## Table of formation energy, density of states near the Fermi level, band gap and density for crystals that contain gallium

For 10 crystals that contain gallium, the formation energy, density of states near the Fermi level, band gap and density were calculated with LDA. The program used was GPAW. The table below shows the results.

```
crystal            formation energy (eV/atom)  DOS within 0.2 eV of the Fermi level (states/eV per atom)  band gap (eV)  density (g/cm³)
GaInSbAs (P3m1)                       -0.1694                                                       0.12           0.00            5.772
Ga2Ge2Se5 (P-3m1)                     -0.3597                                                       0.21           0.00            6.045
GaSe (NiAs type)                      -0.3959                                                       0.28           0.00            6.253
ZnAlGa (P4mm)                          0.0790                                                       0.33           0.00            5.475
Li2GaPd (F-43m)                       -0.5696                                                       0.35           0.00            6.000
YGa3 (Cu3Au type)                     -0.6092                                                       0.43           0.00            6.859
GaRe3 (Cmcm)                           0.0826                                                       0.53           0.00           18.104
Ga3Te (Fm-3m)                          0.1132                                                       0.54           0.00            6.741
GaBi (CsCl type)                       0.1082                                                       0.55           0.00            9.777
GaNiPd2 (Pmm2)                        -0.3242                                                       0.73           0.00           10.841
```

As a rule of thumb for this table, the higher the density, the higher the density of states near the Fermi level. Not every pair of crystals follows it. Ga2Ge2Se5 and ZnAlGa do not follow this tendency. Ga2Ge2Se5 has the higher density (6.045 g/cm³ against 5.475 g/cm³), but its density of states near the Fermi level is lower (0.21 states/eV per atom against 0.33 states/eV per atom). A further exception is GaSe compared with Li2GaPd. The density of GaSe is higher (6.253 g/cm³ versus 6.000 g/cm³), while its density of states near the Fermi level is lower (0.28 states/eV per atom versus 0.35 states/eV per atom). The density is highest for GaRe3, at 18.104 g/cm³, and lowest for ZnAlGa, at 5.475 g/cm³.

LDA usually gives band gaps that are smaller than measured ones.